Calculated values of the formation energy and shear modulus are presented for 9 crystals of space group R-3m that contain nitrogen. The calculations were carried out with SevenNet at the SevenNet-l3i5 level. Values of the mean atomic mass are derived from the formula rather than from the calculations.

| crystal | formation energy (eV/atom) | mean atomic mass (u) | shear modulus (GPa) |
|---|---|---|---|
| Zr4HfN5 | -1.74 | 61.3 | 122.8 |
| Hf5CN4 | -1.67 | 96.0 | 126.5 |
| CaCN2 | -0.96 | 20.0 | 23.0 |
| ZrMoN2 | -0.89 | 53.8 | 64.1 |
| Nb5C2N3 | -0.78 | 53.1 | 108.7 |
| YInN2 | -0.77 | 57.9 | 75.8 |
| Hf3Ge3N8 | -0.75 | 61.8 | 103.2 |
| NbCrN2 | -0.52 | 43.2 | 47.6 |
| Mg2InN | -0.44 | 44.4 | 25.5 |

In broad terms, the shear modulus tends to be higher where the mean atomic mass is higher. YInN2 and Nb5C2N3 run counter to this tendency. The mean atomic mass of YInN2 (57.9 u) exceeds that of Nb5C2N3 (53.1 u), whereas the shear modulus of YInN2 (75.8 GPa) is lower than that of Nb5C2N3 (108.7 GPa). The mean atomic mass of ZrMoN2 (53.8 u) is very close to that of Nb5C2N3 (53.1 u), whereas their shear moduli are distinctly different, at 64.1 GPa and 108.7 GPa respectively.